**Crystals of space group Fd-3m and their density and lattice parameter a**

We calculated the density and lattice parameter a of 13 crystals of space group Fd-3m with PET-OMat-S+D3(BJ), using UPET 0.3.1, and the results are listed below. The mean atomic mass does not come out of the calculations but follows from the chemical formula.

```json
[
  {"crystal": "NiO2", "density (g/cm³)": 5.009, "mean atomic mass (u)": 30.2, "a (Å)": 7.8354},
  {"crystal": "GeO2", "density (g/cm³)": 2.745, "mean atomic mass (u)": 34.9, "a (Å)": 7.9700},
  {"crystal": "Co3O4", "density (g/cm³)": 6.043, "mean atomic mass (u)": 34.4, "a (Å)": 8.0895},
  {"crystal": "TiO2", "density (g/cm³)": 1.796, "mean atomic mass (u)": 26.6, "a (Å)": 8.3912},
  {"crystal": "SnO2", "density (g/cm³)": 2.851, "mean atomic mass (u)": 50.2, "a (Å)": 8.8885},
  {"crystal": "Zr3N4", "density (g/cm³)": 5.812, "mean atomic mass (u)": 47.1, "a (Å)": 9.0998},
  {"crystal": "Y2Mn2O7", "density (g/cm³)": 5.360, "mean atomic mass (u)": 36.3, "a (Å)": 9.9682},
  {"crystal": "V2Cd2O7", "density (g/cm³)": 5.779, "mean atomic mass (u)": 39.9, "a (Å)": 10.0279},
  {"crystal": "Ir2Pb2O7", "density (g/cm³)": 10.912, "mean atomic mass (u)": 82.8, "a (Å)": 10.3504},
  {"crystal": "Ta2Cd2O7", "density (g/cm³)": 8.123, "mean atomic mass (u)": 63.5, "a (Å)": 10.4545},
  {"crystal": "Y2Zr2O7", "density (g/cm³)": 5.441, "mean atomic mass (u)": 42.9, "a (Å)": 10.4861},
  {"crystal": "Sm2Hf2O7", "density (g/cm³)": 8.648, "mean atomic mass (u)": 70.0, "a (Å)": 10.5743},
  {"crystal": "Nd2Hf2O7", "density (g/cm³)": 8.322, "mean atomic mass (u)": 68.9, "a (Å)": 10.6535}
]
```

If you compare pairs of crystals, the one with the higher mean atomic mass mostly also has the larger lattice parameter a. Compare SnO2 with V2Cd2O7: SnO2 has a higher mean atomic mass (50.2 u versus 39.9 u), and still its lattice parameter a of 8.8885 Å is smaller than the 10.0279 Å of V2Cd2O7. The lattice parameter a ranges from 7.8354 Å for NiO2 up to 10.6535 Å for Nd2Hf2O7.